## Calculated volume per atom and density for crystals of space group P3m1

Below are the calculated volume per atom and density of 10 crystals of space group P3m1. The calculations used PW91 as implemented in SIESTA 5.4.2.

\begin{tabular}{lrr}
\hline
crystal & volume per atom (Å³) & density (g/cm³) \\
\hline
AlIn2Sb2P & 31.3 & 4.7 \\
Hg6Te2SeS3 & 29.7 & 7.6 \\
AlInSbP & 28.4 & 4.3 \\
AlGaInAs3 & 26.0 & 4.7 \\
Al3CuPt & 16.0 & 7.1 \\
LaYO3 & 15.3 & 6.0 \\
GaInN2 & 14.1 & 6.3 \\
ZrHfCN & 12.5 & 9.8 \\
MgZnO2 & 12.3 & 4.1 \\
AlIn2BN4 & 12.3 & 5.5 \\
\hline
\end{tabular}

The volume per atom and the density vary largely independently of one another across the table. To obtain the density in g/cm³, the mean atomic mass in u is divided by the volume per atom in Å³, and the result is multiplied by 1.6605. In density, the table spans from MgZnO2, at 4.1 g/cm³, up to ZrHfCN, at 9.8 g/cm³. Although the volume per atom of ZrHfCN (12.5 Å³) is close to that of AlIn2BN4 (12.3 Å³), the two differ noticeably in density, with 9.8 g/cm³ against 5.5 g/cm³. The 5 crystals that contain indium have a mean density of 5.1 g/cm³, compared with 6.9 g/cm³ for the others.